# Calculated volume per atom, formation energy and density for crystals that contain vanadium

The table lists volume per atom, formation energy and density for 19 crystals that contain vanadium, calculated with PBEsol in the unnamed plane-wave code. The mean atomic mass is not a result of the calculations, but follows directly from the chemical formula.

```
crystal	volume per atom (Å³)	formation energy (eV/atom)	density (g/cm³)	mean atomic mass (u)
VMo3 (Fm-3m)	14.697	-0.10	9.57	84.7
Nb5VCoRh (Pmm2)	15.679	-0.16	8.97	84.7
V4Pd5 (I4/mmm)	13.808	-0.20	9.83	81.8
VW2MoC4 (Pmm2)	9.960	-0.22	11.72	70.3
VGe2 (I4/mmm)	14.271	-0.23	7.61	65.4
V2CrWN2 (P4mm)	10.169	-0.81	9.95	61.0
VRuSi (half-Heusler)	15.089	-0.25	6.61	60.0
VMn (CsCl type)	11.418	-0.33	7.70	52.9
V2Zn3Al3 (C222)	14.050	-0.08	5.60	47.4
V8N (P4_2/mnm)	12.122	-0.38	6.42	46.8
VMoSi4 (Cmme)	12.910	-0.57	5.56	43.2
VGeS4 (I4_1md)	18.538	-0.47	3.76	42.0
VSnO4 (Cmmm)	10.928	-2.02	5.92	38.9
VCrN2 (I4mm)	10.006	-0.57	5.43	32.7
VMnB2 (Amm2)	8.430	-0.69	6.28	31.9
Ti4VC5 (R-3m)	9.635	-0.85	5.21	30.2
VO2 (Pbca)	9.951	-2.42	4.61	27.6
Mg2VO3 (Immm)	9.346	-2.39	4.37	24.6
VBe3O4 (Pm-3m)	7.279	-1.88	4.05	17.7
```

Crystals with a higher formation energy tend to have a higher mean atomic mass as well, though not in every case. The tendency does not hold for V2Zn3Al3 and VW2MoC4. Although the formation energy of V2Zn3Al3 is higher (-0.08 eV/atom compared with -0.22 eV/atom), its mean atomic mass of 47.4 u is lower than the 70.3 u of VW2MoC4. The same kind of deviation appears for V8N and V2CrWN2. With -0.38 eV/atom, V8N has the higher formation energy of the two (against -0.81 eV/atom for V2CrWN2), and yet its mean atomic mass of 46.8 u is lower than the value of 61.0 u for V2CrWN2. The mean formation energy is -2.18 eV/atom for the 4 crystals that contain oxygen and -0.39 eV/atom for all other entries.

It should be kept in mind that these calculations say nothing about whether each crystal can actually be made. Some of them are known only on paper.